# Table of mean nearest-neighbour distance and band gap for crystals of space group C222

Below are the mean nearest-neighbour distance and band gap of 12 crystals of space group C222, all computed with AM05 using SIESTA.

```
crystal     mean nearest-neighbour distance (Å)  band gap (eV)
Al2Ga4P3N3                               2.0595           0.95
Ge2CO6                                   1.5568           3.07
Zr2HfTiO8                                2.0079           2.99
Ti2SnO6                                  1.8195           3.35
Ti2GeO6                                  1.7788           3.76
InSn                                     3.0263           0.00
Ge2SnO6                                  1.7845           2.31
TiGe2O6                                  1.7644           3.87
Ti4GeSnO12                               1.7975           3.35
AuHgSn8                                  2.8896           0.00
MgZn2O3                                  1.9795           1.62
AuHgGe8                                  2.6403           0.00
```

On the whole, the band gap is smaller where the mean nearest-neighbour distance is larger. Ti2SnO6 goes against this: its mean nearest-neighbour distance is larger than that of Ge2SnO6 (1.8195 Å against 1.7845 Å), yet its band gap is larger (3.35 eV against 2.31 eV). Compare Ge2SnO6 and TiGe2O6: nearly equal mean nearest-neighbour distance (1.7845 Å, 1.7644 Å), clearly different band gap (2.31 eV, 3.87 eV).

Some of these crystals exist only on paper, and calculations like these cannot tell whether all of them can be made.